### Mean nearest-neighbour distance and surface energy of films that contain gallium

Here you find 13 films that contain gallium with their mean nearest-neighbour distance and surface energy, all calculated with PET-OMat-S using UPET 0.3.1.

```
crystal             crystal structure    film  mean nearest-neighbour distance (Å)  surface energy (J/m²)
Ga2In3(100)                    I4/mmm   5.1 Å                                 3.06                  0.452
CaGa2(10-10)                 P6_3/mmc   7.7 Å                                 2.86                  1.165
GaInSb2(11-20)                    R3m   6.8 Å                                 2.73                  0.381
Ga2In3Sb4As(11-20)                R3m   6.8 Å                                 2.70                  0.391
GaSb(10-10)                  wurtzite   7.5 Å                                 2.65                  0.389
GaFe3(0001)                  P6_3/mmc   4.1 Å                                 2.47                  1.752
GaIn2P3(010)                     Imm2  18.2 Å                                 2.46                  0.624
AlGaIn3P5(010)                     Cm   8.1 Å                                 2.43                  0.644
AlGa2As2P(010)                   Imm2  11.9 Å                                 2.41                  0.565
GaCuSe2(110)                    I-42d  10.0 Å                                 2.40                  0.321
Ga3AsP2(010)                     Imm2  11.8 Å                                 2.39                  0.727
Ga2AsN(11-20)                    P3m1   7.1 Å                                 2.05                  0.022
GaAlN2(11-20)                    P3m1   9.5 Å                                 1.88                  1.953
```

No crystal in the table has a surface energy above that of GaAlN2(11-20) (1.953 J/m²) or below that of Ga2AsN(11-20) (0.022 J/m²). Surface energy does not follow mean nearest-neighbour distance here in any way I can make out. I find GaFe3(0001) and AlGaIn3P5(010) nearly matched in mean nearest-neighbour distance (2.47 Å, 2.43 Å), while their surface energy values (1.752 J/m², 0.644 J/m²) are clearly different.